# Computed values of maximum zone-centre phonon frequency without LO shift and volume per atom, crystals that contain lutetium

Listed below are the maximum zone-centre phonon frequency without LO shift and volume per atom of 7 crystals that contain lutetium, as calculated with PBEsol in the unnamed plane-wave code. Keep in mind that the mean atomic mass comes from the chemical formula, not from the calculations.

| crystal | structure | max. phonon at Γ, no LO shift (cm⁻¹) | mean atomic mass (u) | volume per atom (Å³) |
|---|---|---|---|---|
| LaLu2YO6 | P4/mmm | 793 | 67 | 14.536 |
| LuTaN2 | P6_3/mmc | 667 | 96 | 11.350 |
| LaLuIn2O6 | R32 | 631 | 64 | 13.430 |
| LuRh3B2 | P6/mmm | 626 | 84 | 12.671 |
| Lu2O3 | R3m | 595 | 80 | 13.984 |
| LuCdGe | P6_3mc | 190 | 120 | 20.420 |
| LaLu | WC type | 86 | 157 | 31.064 |

LaLu2YO6 has the highest maximum zone-centre phonon frequency without LO shift of all entries (793 cm⁻¹), while LaLu has the lowest (86 cm⁻¹). In most cases, the crystal with the higher mean atomic mass has the lower maximum zone-centre phonon frequency without LO shift. LuTaN2 and Lu2O3 go against this tendency. With a mean atomic mass of 96 u, LuTaN2 is above Lu2O3 (80 u), while the maximum zone-centre phonon frequency without LO shift of LuTaN2, 667 cm⁻¹, is higher than that of Lu2O3, 595 cm⁻¹.